**Calculated distance to the site's neighbours and density of states near the Fermi level of point defects in crystals that contain hafnium**

Here are the distance to the site's neighbours and density of states near the Fermi level I calculated for 16 point defects in crystals that contain hafnium, using r2SCAN as implemented in the unnamed plane-wave code.

```
crystal        crystal structure                                         defect  mean distance to neighbours (Å)  DOS within 0.4 eV of the Fermi level (states/eV per atom)
Hf3Ge2                    P4/mbm                      V-doped, cell of 30 atoms                             2.71                                                       0.57
Hf4Co7Ge6                  Im-3m                                       14.3% Ni                             2.51                                                       0.55
HfNi2Si2                  I4/mmm                     Ta-doped, cell of 45 atoms                             2.94                                                       0.51
ZrHfN                       Cmmm                      C-doped, cell of 24 atoms                             2.28                                                       0.43
HfTi4N5                     R-3m                      P-doped, cell of 40 atoms                             2.32                                                       0.39
Zr2HfTi3N6                    Cm                                        4.17% S                             2.42                                                       0.38
ZrHf4Ti2IrSi8                 Pm                                       12.5% Na                             2.74                                                       0.38
Zr3HfN4                     Imm2                                         25% Cl                             2.56                                                       0.37
Hf2Ti3CN4                   R-3m                     Nb-doped, cell of 40 atoms                             2.20                                                       0.35
HfNb3Mo2N6                  P3m1                     Bi-doped, cell of 48 atoms                             2.38                                                       0.35
Zr2Hf3N5                    R-3m                                        6.67% O                             2.36                                                       0.32
HfN                    rock salt                      S-doped, cell of 54 atoms                             2.44                                                       0.29
ZrHfN2                    P4/mmm  25% Pb, +1% biaxial strain in the (001) plane                             2.43                                                       0.29
HfNbW2C3                     R3m                     Ti-doped, cell of 28 atoms                             2.15                                                       0.26
Hf4AlN3                 P6_3/mmc                                       16.7% Si                             3.02                                                       0.25
ZrHf7CN7                      Cm                      O-doped, cell of 32 atoms                             2.33                                                       0.22
```

V-doped Hf3Ge2 comes out with the highest density of states near the Fermi level in the table (0.57 states/eV per atom), and O-doped ZrHf7CN7 with the lowest density of states near the Fermi level (0.22 states/eV per atom). The density of states near the Fermi level and the distance to the site's neighbours do not seem to be connected in any obvious way here. The 11 crystals that contain nitrogen have a mean density of states near the Fermi level of 0.33 states/eV per atom, while the others average 0.45 states/eV per atom.